This table covers 14 films with (001) faces that contain aluminium. For each one it gives the surface energy and mean nearest-neighbour distance. We calculated these with EAM, using LAMMPS 22 Jul 2025.

| crystal | crystal structure | film | surface energy (J/m²) | mean nearest-neighbour distance (Å) |
|---|---|---|---|---|
| TiAl2(001) | I4_1/amd | 12.1 Å | 1.09 | 2.82 |
| Ti2AlCu(001) | P2_1/m | 22.5 Å | 1.62 | 2.66 |
| Al2Cu(001) | Immm | 4.1 Å | 1.16 | 2.61 |
| Al2Cu2Pt(001) | C2/m | 8.9 Å | 1.69 | 2.58 |
| AlCu3(001) | Pmmn | 9.1 Å | 1.35 | 2.51 |
| Al4Ni(001) | I4/m | 9.7 Å | 1.22 | 2.60 |
| AlCu5(001) | P2/m | 12.6 Å | 1.30 | 2.55 |
| Al2Cu3(001) | C2/m | 12.9 Å | 1.56 | 2.51 |
| Al4Ni3(001) | C2/m | 4.6 Å | 1.42 | 2.37 |
| Al2CuAg2(001) | Immm | 20.4 Å | 1.25 | 2.74 |
| AlNi(001) | Pmmn | 20.4 Å | 1.70 | 2.43 |
| MgAl(001) | P2/m | 7.6 Å | 0.61 | 2.88 |
| Al(001) | fcc | 22.2 Å | 0.94 | 2.84 |
| AlCu(001) | Pmmn | 20.7 Å | 1.19 | 2.51 |

The largest mean nearest-neighbour distance belongs to MgAl(001), with 2.88 Å. The smallest mean nearest-neighbour distance belongs to Al4Ni3(001), with 2.37 Å. The surface energy and the mean nearest-neighbour distance tend to move in opposite directions. A crystal with a higher surface energy usually has a smaller mean nearest-neighbour distance. Compare Ti2AlCu(001) with AlCu(001). The surface energy is higher for Ti2AlCu(001) (1.62 J/m²) than for AlCu(001) (1.19 J/m²). But the mean nearest-neighbour distance of Ti2AlCu(001) (2.66 Å) is larger than that of AlCu(001) (2.51 Å).